We calculated the maximum zone-centre phonon frequency without LO shift, volume per atom and formation energy of 9 crystals of space group P3m1 with PBE+D3(BJ), using the unnamed code, and collected the results in the table below.

| crystal | max. phonon at Γ, no LO shift (cm⁻¹) | volume per atom (Å³) | formation energy (eV/atom) |
|---|---|---|---|
| Ga2Tl2TeSe3 | 237 | 28.61 | -0.260 |
| Hf3TiSe4S4 | 322 | 22.14 | -1.436 |
| Zn3In2S6 | 386 | 21.33 | -0.725 |
| Mo2SeS3 | 461 | 17.87 | -0.926 |
| ZrHf2Se5S | 314 | 23.89 | -1.389 |
| In4Se3S | 259 | 28.71 | -0.502 |
| NbSnSe2S2 | 345 | 22.01 | -0.656 |
| In8Te2Se3S3 | 255 | 29.44 | -0.448 |
| TiAsCl | 318 | 20.46 | -0.924 |

- The highest maximum zone-centre phonon frequency without LO shift in the table belongs to Mo2SeS3 (461 cm⁻¹), and the lowest to Ga2Tl2TeSe3 (237 cm⁻¹).
- There is a tendency for a higher maximum zone-centre phonon frequency without LO shift to come with a smaller volume per atom, with some exceptions.
- The trend does not hold for NbSnSe2S2 and TiAsCl. The maximum zone-centre phonon frequency without LO shift is 345 cm⁻¹ for NbSnSe2S2 and 318 cm⁻¹ for TiAsCl, while the volume per atom is 22.01 Å³ for NbSnSe2S2, which is larger than the 20.46 Å³ of TiAsCl.